## Crystals of space group P3m1 that contain arsenic: lattice parameter a and band gap

We calculated the lattice parameter a and band gap of 15 crystals of space group P3m1 that contain arsenic with r2SCAN+D4, using the unnamed code, and collect the values below.

| crystal | a (Å) | band gap (eV) |
|---|---|---|
| GaIn2Sb2As | 4.414 | 0.00 |
| AlSb2AsP2 | 3.846 | 0.00 |
| Al2GaBiAs2 | 4.151 | 0.00 |
| Al6AsPN4 | 3.344 | 0.00 |
| In6AsPN4 | 3.738 | 0.00 |
| AlInSbAs | 4.316 | 0.39 |
| Al2GaSbAs2 | 4.114 | 0.44 |
| SrZnCdAs2 | 4.342 | 0.54 |
| In2AsP | 4.224 | 0.56 |
| AlIn2AsP2 | 4.103 | 1.17 |
| Ga2AsP | 3.901 | 1.22 |
| GaAlAs2 | 3.986 | 1.27 |
| Al2GaAs2P | 3.952 | 1.60 |
| AlGa2AsP2 | 3.898 | 1.60 |
| Al2AsP | 3.923 | 1.98 |

Along Al2AsP 1.98 eV, Ga2AsP 1.22 eV, In2AsP 0.56 eV, where a single element moves down its group, the band gap falls steadily. The band gap and the lattice parameter a show no clear relation in this table. The 4 crystals that contain antimony have a mean band gap of 0.21 eV, the others one of 0.90 eV.